Below are 9 point defects in crystals that contain bismuth with their change in volume per atom, maximum gap near the Fermi level and distance to the site's neighbours, as calculated using the unnamed plane-wave code with r2SCAN+D3(BJ).

| crystal | crystal structure | defect | change in volume (%) | max. gap near the Fermi level (eV) | mean distance to neighbours (Å) |
|---|---|---|---|---|---|
| InBi3Se6 | Cm | Hf-doped, cell of 30 atoms | -0.346 | 0.7 | 2.7044 |
| Bi2O3 | P31c | 12.5% Cd | -2.071 | 2.1 | 2.2894 |
| BiTeF | P6_3mc | As-doped, cell of 24 atoms | -3.970 | 0.9 | 2.8137 |
| Bi2S2O | P4/nmm | 12.5% P | 0.139 | 0.9 | 2.5711 |
| Bi2Te2S | R-3m | 25% Si | -2.656 | 0.3 | 2.9461 |
| TaBiO4 | P-1 | S-doped, cell of 24 atoms | 3.788 | 2.7 | 2.4373 |
| Bi3Sb3Te5Se4 | P1 | As-doped, cell of 30 atoms | -1.515 | 0.4 | 2.8042 |
| Bi2SeO2 | I4/mmm | Sb-doped, cell of 25 atoms | 2.254 | 0.2 | 3.5661 |
| BiS2 | C2/m | Pb-doped, cell of 36 atoms | -0.195 | 1.2 | 2.9107 |

By and large, distance to the site's neighbours decreases as maximum gap near the Fermi level increases across these crystals. Against the tendency, Pb-doped BiS2 shows a larger maximum gap near the Fermi level than Hf-doped InBi3Se6 (1.2 eV vs. 0.7 eV), while its distance to the site's neighbours is larger (2.9107 Å vs. 2.7044 Å). Of all entries, Sb-doped Bi2SeO2 has the largest distance to the site's neighbours at 3.5661 Å, while Bi2O3 with 12.5% Cd has the smallest at 2.2894 Å. For the 3 entries that contain selenium, the mean distance to the site's neighbours comes to 3.0249 Å. For the rest it is 2.6614 Å.